# Crystals that contain boron, calculated volume per atom and density

For 6 crystals that contain boron, we calculated the volume per atom and density with CHGNet 0.3.0, using the chgnet package. The results are collected in the table below. No calculation was needed for the mean atomic mass, which is given by the formula.

```
crystal            volume per atom (Å³)  density (g/cm³)  mean atomic mass (u)
BSb (zinc blende)                18.357              6.0                    66
B2SbAs (Pm)                      16.212              5.6                    55
CoPtB2 (I-4m2)                    9.473             12.1                    69
AlBN2 (Cm)                        8.791              3.1                    16
Co4B3 (C2/c)                      8.338              7.6                    38
AlBO3 (R-3c)                      8.092              3.5                    17
```

In most cases, the crystal with the higher mean atomic mass also has the larger volume per atom. Compare CoPtB2 and BSb: CoPtB2 has a higher mean atomic mass, 69 u against 66 u, and still its volume per atom of 9.473 Å³ is smaller than the 18.357 Å³ of BSb. Of all entries, BSb has the largest volume per atom (18.357 Å³), while AlBO3 has the smallest (8.092 Å³).